Below are electron affinity and minimum direct gap for 12 films that contain oxygen. These are calculated values, obtained with r2SCAN+D3(BJ) in the unnamed code. The geometries used here come from a prior r2SCAN relaxation.

```
crystal,crystal structure,film,electron affinity (eV),minimum direct gap (eV)
WSnO4(110),I4_1md,4.8 Å,2.744,3.774
ZrTiO4(110),C2/m,11.0 Å,3.645,3.729
La3LuO6(010),Cm,7.7 Å,0.986,3.235
LuGaO3(11-20),R3c,5.4 Å,3.351,3.235
KSbO3(10-11),R-3,18.2 Å,1.814,3.206
NbAlO4(010),Pbcn,16.9 Å,3.975,3.144
Sr2GaSbO6(100),I4/m,5.5 Å,2.930,2.660
Al2Ga2GeO8(001),C2/m,15.2 Å,4.843,2.159
Sr2HfSiO6(110),Fm-3m,5.5 Å,2.836,2.020
CdSnO3(11-20),R-3,5.5 Å,5.036,1.863
Ga2O3(001),C2/m,11.3 Å,5.297,1.797
SrBiIO2(100),Cmcm,8.8 Å,4.380,1.365
```

A larger electron affinity tends to go with a smaller minimum direct gap. This is a tendency, not a strict rule. Compare ZrTiO4(110) with KSbO3(10-11). The electron affinity is 3.645 eV for ZrTiO4(110) and 1.814 eV for KSbO3(10-11). The minimum direct gap is 3.729 eV for ZrTiO4(110) and 3.206 eV for KSbO3(10-11), so ZrTiO4(110) has the larger minimum direct gap despite its larger electron affinity. The electron affinity ranges from 0.986 eV for La3LuO6(010) to 5.297 eV for Ga2O3(001).